Point defects in crystals that contain nickel and their defect formation energy, maximum shift of a host atom and outward shift of the neighbours

We have now calculated the defect formation energy, maximum shift of a host atom and outward shift of the neighbours for 6 point defects in crystals that contain nickel, using PBEsol in VASP, and the results are collected in the table.

```
crystal   crystal structure                                                                 defect  defect formation energy (eV)  max. shift of a host atom (Å)  mean outward shift of neighbours (Å)
LuAlNiRe              F-43m                                           Al vacancy, cell of 31 atoms                         4.808                           0.04                                   0.0
Ta3Ni2Si              Fd-3m                                           Ta vacancy, cell of 23 atoms                         2.676                           0.07                                   0.0
FeNi                 P4/mmm  Fe vacancy, −4.5% biaxial strain in the (001) plane, cell of 31 atoms                         1.633                           0.12                                   0.0
NiMoP2                P-3m1  P vacancy, +0.8% biaxial strain in the (0001) plane, cell of 35 atoms                         1.872                           0.19                                   0.1
Al2CoNi3               P4mm                                           Co vacancy, cell of 23 atoms                         0.706                           0.23                                  −0.1
Na2NiO2               P-3m1                                    Na-on-Ni antisite, cell of 35 atoms                        −0.913                           0.23                                   0.2
```

As a rough rule here, the higher the defect formation energy, the smaller the maximum shift of a host atom. The trend does not hold for the P vacancy in NiMoP2 compared with the Fe vacancy in FeNi. With 1.872 eV against 1.633 eV, the P vacancy in NiMoP2 has the higher defect formation energy, but its maximum shift of a host atom of 0.19 Å is larger than that of the Fe vacancy in FeNi, which is 0.12 Å. The defect formation energy ranges from −0.913 eV for the Na-on-Ni antisite in Na2NiO2 up to 4.808 eV for the Al vacancy in LuAlNiRe. For these defects, which are neutral, the energies assume atoms are exchanged with the pure elements.